**Calculated work function and density of states near the Fermi level, films with (0001) faces**

Here we collect work function and density of states near the Fermi level of 7 films with (0001) faces, each value calculated with PBE+SOC using GPAW. Before these calculations, another method, PBE, relaxes the crystal structures.

```
crystal	film	work function (eV)	DOS within 0.2 eV of the Fermi level (states/eV per atom)
K(0001)	8 Å, K at the surface	2.446	0.77
Rb(0001)	8 Å, Rb at the surface	2.263	0.77
Na(0001)	8 Å, Na at the surface	2.654	0.81
Cs(0001)	8 Å, Cs at the surface	2.066	1.26
Zr(0001)	8 Å, Zr at the surface	3.479	1.37
ZrTa(0001)	8 Å, Ta at the surface	4.319	1.61
LaY2(0001)	9 Å, Y at the surface	3.305	2.49
```

The table shows the work function mostly following the density of states near the Fermi level: higher density of states near the Fermi level, larger work function. Not every pair follows the pattern. For Cs(0001) and K(0001), the densities of states near the Fermi level are 1.26 states/eV per atom and 0.77 states/eV per atom, so Cs(0001) has the higher density of states near the Fermi level, yet the work functions are 2.066 eV and 2.446 eV, and the work function of Cs(0001) is the smaller one.